The table below lists the defect formation energy and maximum shift of a host atom of 9 point defects in crystals that contain oxygen. I calculate all values with MACE-MPA-0 in MACE.

| crystal | crystal structure | defect | defect formation energy (eV) | max. shift of a host atom (Å) |
|---|---|---|---|---|
| BaSnO3 | cubic perovskite | Ba vacancy, cell of 39 atoms | 7.8 | 0.13 |
| AlPO4 | I-4 | Al-on-P antisite, −1.5% biaxial strain in the (001) plane, cell of 48 atoms | 4.2 | 0.32 |
| Mg2ZnO3 | P-3m1 | O vacancy (next to 6 Mg), cell of 23 atoms | 7.4 | 0.02 |
| ScTaO4 | P2/c | Sc vacancy, cell of 23 atoms | 13.9 | 0.19 |
| NaLiNb2O6 | R3 | Nb-on-Na antisite, cell of 40 atoms | 0.9 | 0.35 |
| Ba2SrTi3O9 | Pmm2 | Ba vacancy, cell of 29 atoms | 8.0 | 0.12 |
| Rb2Sn2O3 | R-3m | Sn vacancy, cell of 27 atoms | 2.3 | 1.00 |
| Ba4Ta2O9 | P6_3/m | Ba vacancy (site 1 of 3), cell of 29 atoms | 7.4 | 0.35 |
| ZnCdO2 | P3m1 | O vacancy (next to 1 Cd and 3 Zn), cell of 31 atoms | 3.7 | 0.52 |

Crystals with a larger maximum shift of a host atom mostly have a lower defect formation energy, though not without exception. Compare the Sc vacancy in ScTaO4 with the O vacancy in Mg2ZnO3. The maximum shift of a host atom is 0.19 Å for the Sc vacancy in ScTaO4 and 0.02 Å for the O vacancy in Mg2ZnO3. The defect formation energy is 13.9 eV and 7.4 eV. So the Sc vacancy in ScTaO4 has the larger maximum shift of a host atom and yet the higher defect formation energy. Each defect is neutral, and its energy is for atoms exchanged with the pure elements.